For this table we took 8 crystals that contain copper and ran PBE calculations in VASP to get their densities of states near the Fermi level. The mean atomic mass in the table was not a calculated result. It followed directly from the formula.

```
crystal     structure  DOS within 0.2 eV of the Fermi level (states/eV per atom)  mean atomic mass (u)
CuW              R-3m                                                       0.64                 123.7
Al5Cu4Ag         C2/m                                                       0.22                  49.7
Cd2Cu2N        P4/mmm                                                       0.37                  73.2
CuAuPd2Sn2      P-3m1                                                       0.29                 118.5
AlCu2Pt          R-3m                                                       0.29                  87.3
La2CuAgGe4      P-4m2                                                       0.78                  92.5
InCu2N           Cmcm                                                       0.27                  64.0
NiCu2Ir          P3m1                                                       1.10                  94.5
```

The highest density of states near the Fermi level in the table belonged to NiCu2Ir (1.10 states/eV per atom), and the lowest density of states near the Fermi level belonged to Al5Cu4Ag (0.22 states/eV per atom). We saw density of states near the Fermi level follow mean atomic mass in the main, so that a higher mean atomic mass usually went with a higher density of states near the Fermi level. CuW and NiCu2Ir were among the cases that broke the trend. With 123.7 u, CuW had a mean atomic mass that was higher than the 94.5 u of NiCu2Ir, and still its density of states near the Fermi level of 0.64 states/eV per atom was lower than the 1.10 states/eV per atom of NiCu2Ir.